## Calculated Young's modulus, elastic constant C11, elastic constant C44 and density of crystals that contain silicon

Collected here are the Young's modulus, elastic constant C11, elastic constant C44 and density of 19 crystals that contain silicon, as obtained from SevenNet-l3i5 calculations in SevenNet 0.13.0.

```
crystal        structure  Young's modulus (GPa)  C11 (GPa)  C44 (GPa)  density (g/cm³)
Si3N4             P6_3/m                 294.59     385.38         98              3.1
Ni3Si         Cu3Au type                 210.87     279.87        104              7.9
FeCo6RuSi8            R3                 193.84     302.09         67              6.8
TaMoSiC              R3m                 182.48     253.73         84              9.7
OsSi               P2_13                 162.73     185.93         99             13.1
ZrSi7C8              R3m                 150.51     348.19         13              3.6
TiNiSi2           P4/mmm                 135.35     186.32         65              5.2
LaFe3Si2          P6/mmm                 121.79     204.63         60              6.8
Fe6SiSn             R-3m                 119.20     259.74         36              8.0
Si7C               P-43m                 111.02     144.00         54              2.4
Si7Sn              P-43m                 100.75     118.21         45              3.0
Si5Ge7              P3m1                  87.14     120.29         30              4.0
Co2NiMoSi8           R3m                  86.25     195.51         58              5.1
SiO2              P3_221                  84.77      80.14         50              2.5
TiSiO4             F-43m                  67.59     126.15         32              1.8
Pt2Si       antifluorite                  48.80     217.93         29             14.7
Ca2Si       antifluorite                  47.99      68.88         15              1.9
SiGeSn2             P3m1                  47.57      68.46         19              5.0
SiSn2Pb              R3m                  32.91      56.81         11              5.7
```

In most cases, a crystal with a higher Young's modulus also has a higher elastic constant C11. Compared with Pt2Si, Si7C has the higher Young's modulus (111.02 GPa against 48.80 GPa). Even so, its elastic constant C11 is lower: 144.00 GPa against 217.93 GPa. Another counterexample is provided by OsSi and Fe6SiSn. With 162.73 GPa, OsSi has a higher Young's modulus than Fe6SiSn, which has 119.20 GPa, but the elastic constant C11 of OsSi, 185.93 GPa, is lower than that of Fe6SiSn, 259.74 GPa. The elastic constant C11 spans from 56.81 GPa for SiSn2Pb up to 385.38 GPa for Si3N4. It should be kept in mind that such calculations say nothing about whether every one of these crystals can be made. Some exist only on paper.